What you see in the table are the basal-plane thermal expansion coefficient at 300 K, elastic constant C12, longitudinal speed of sound and formation energy of 12 crystals that contain antimony, calculated with PET-OMAD-S using UPET 0.3.1.

| crystal | structure | basal-plane thermal expansion coefficient at 300 K (×10⁻⁶/K) | C12 (GPa) | longitudinal speed of sound (km/s) | formation energy (eV/atom) |
|---|---|---|---|---|---|
| Al2SbP | R-3m | -7 | 55 | 5.31 | -0.171 |
| AlGa2SbP2 | P3m1 | 6 | 46 | 5.21 | -0.294 |
| AlBSb2 | R3m | -4 | 37 | 4.75 | 0.306 |
| Ga4SbAs2P | R3m | 7 | 37 | 4.59 | -0.251 |
| AlSb | wurtzite | 1 | 36 | 4.56 | -0.115 |
| Ca2Sb | I4/mmm | 22 | 16 | 4.41 | -0.918 |
| AlGa3Sb4 | R3m | 7 | 30 | 4.01 | -0.122 |
| Na3Sb | P6_3/mmc | 35 | 14 | 3.65 | -0.432 |
| In2SbAs | R3m | 4 | 29 | 3.63 | -0.115 |
| BaLiSb | P6_3/mmc | 23 | 15 | 3.60 | -0.955 |
| InSb | wurtzite | -3 | 34 | 3.53 | -0.072 |
| LiSbTe2 | R-3m | 37 | 18 | 3.20 | -0.441 |

- The basal-plane thermal expansion coefficient at 300 K is largest for LiSbTe2 (37 ×10⁻⁶/K) and smallest for Al2SbP (-7 ×10⁻⁶/K).
- Roughly speaking, the crystals with the larger basal-plane thermal expansion coefficient at 300 K are the ones with the lower formation energy, though there are exceptions.
- Not every pair fits. For AlSb the basal-plane thermal expansion coefficient at 300 K is 1 ×10⁻⁶/K and for Al2SbP it is -7 ×10⁻⁶/K, so AlSb is ahead there. Its formation energy, however, is higher: -0.115 eV/atom for AlSb, -0.171 eV/atom for Al2SbP.
- Group the crystals into those that contain aluminium, 5 of them, and the others. The mean basal-plane thermal expansion coefficient at 300 K is 1 ×10⁻⁶/K for the first group and 18 ×10⁻⁶/K for the second.